Here are calculated electron affinity, ionisation energy and minimum direct gap for 8 films that contain arsenic. The calculations were done with PBE+D3 in VASP 6.6.1. Structure relaxation was done earlier with PBEsol, and I kept those structures here.

| crystal | crystal structure | film | electron affinity (eV) | ionisation energy (eV) | minimum direct gap (eV) |
|---|---|---|---|---|---|
| Be5Sn5As4P6(110) | – | 10 Å, As at the surface | 4.60 | 4.9 | 0.477 |
| Al4GaAs5(100) | I-4 | 9.0 Å | 4.33 | 4.9 | 0.564 |
| Ga2AsN(11-20) | R3m | 7.1 Å | 4.35 | 4.9 | 0.594 |
| GaInSbAs(11-20) | P3m1 | 8.6 Å | 3.84 | 4.8 | 1.005 |
| Al3As2P(100) | I-4m2 | 5.9 Å | 5.11 | 5.4 | 0.541 |
| GaAlAs2(11-20) | R3m | 10.1 Å | 4.36 | 5.1 | 1.112 |
| Ba2CdAs2(100) | Cmc2_1 | 9.1 Å | 2.86 | 3.4 | 0.548 |
| AlIn2Sb2As(11-20) | P3m1 | 8.9 Å | 3.89 | 4.8 | 0.948 |

Crystals with a higher ionisation energy mostly have a larger electron affinity as well, though not in every case. GaAlAs2(11-20) does not fit the trend. Compared with Be5Sn5As4P6(110), its ionisation energy is higher (5.1 eV against 4.9 eV), while its electron affinity is smaller (4.36 eV against 4.60 eV). Averaged over the 4 crystals that contain aluminium, the ionisation energy is 5.0 eV, against 4.5 eV for the rest.